**Computed distance to the site's neighbours, change in volume per atom and maximum gap near the Fermi level of point defects in crystals that contain selenium**

The table below lists the distance to the site's neighbours, change in volume per atom and maximum gap near the Fermi level of 17 point defects in crystals that contain selenium, calculated with r2SCAN+rVV10 in the unnamed code.

```
crystal     crystal structure                                              defect  mean distance to neighbours (Å)  change in volume (%)  max. gap near the Fermi level (eV)
Sb2Te2Se                 R-3m                          Ge-doped, cell of 35 atoms                             2.94                -1.402                               0.246
GaCuSe2                 I-42d                          Te-doped, cell of 32 atoms                             2.83                 2.116                               0.299
Se                     P3_121                                             3.7% Cu                             2.42                -3.661                               0.323
InSe                      R3m                                            12.5% Au                             2.57                -1.297                               0.361
GeSb2Se4                  R3m                          Ga-doped, cell of 28 atoms                             2.39                 1.047                               0.421
MgMnCr4Se8              F-43m                          Cd-doped, cell of 28 atoms                             2.74                 1.750                               0.425
ScZrAgSe4                Imma                          Te-doped, cell of 56 atoms                             2.84                 0.663                               0.437
Ge4TeSe2S                  Pm                           I-doped, cell of 32 atoms                             3.01                -0.805                               0.476
WMoTe2Se2                P3m1                           S-doped, cell of 36 atoms                             2.42                -0.478                               0.536
CdSe                 wurtzite                          Te-doped, cell of 36 atoms                             2.95                 1.716                               0.570
PbSe                rock salt                                             3.7% Na                             3.05                -1.103                               0.655
Na2LiCuSe2              P-6m2                                            5.56% Cl                             2.38                 1.536                               0.661
SrAgBiSe3              P2_1/m                          Sn-doped, cell of 24 atoms                             2.88                -0.812                               0.827
Bi2SeO2                I4/mmm                          Nb-doped, cell of 25 atoms                             2.11                -2.147                               0.924
Ge2SnPbSe4                 Pm  6.25% Cl, +2.25% biaxial strain in the (001) plane                             3.00                -0.879                               1.015
HfSe2               CdI2 type                                              25% Te                             2.76                 3.304                               1.158
CuBSe2                  I-42d                           S-doped, cell of 32 atoms                             1.95                -1.118                               1.647
```

At the upper end of the distance to the site's neighbours values is PbSe with 3.7% Na with 3.05 Å. At the lower end is S-doped CuBSe2 with 1.95 Å. The distance to the site's neighbours and the maximum gap near the Fermi level vary largely independently of each other in these data. Although the distance to the site's neighbours is almost identical for Cd-doped MgMnCr4Se8 (2.74 Å) and HfSe2 with 25% Te (2.76 Å), the maximum gap near the Fermi level differs markedly: 0.425 eV against 1.158 eV.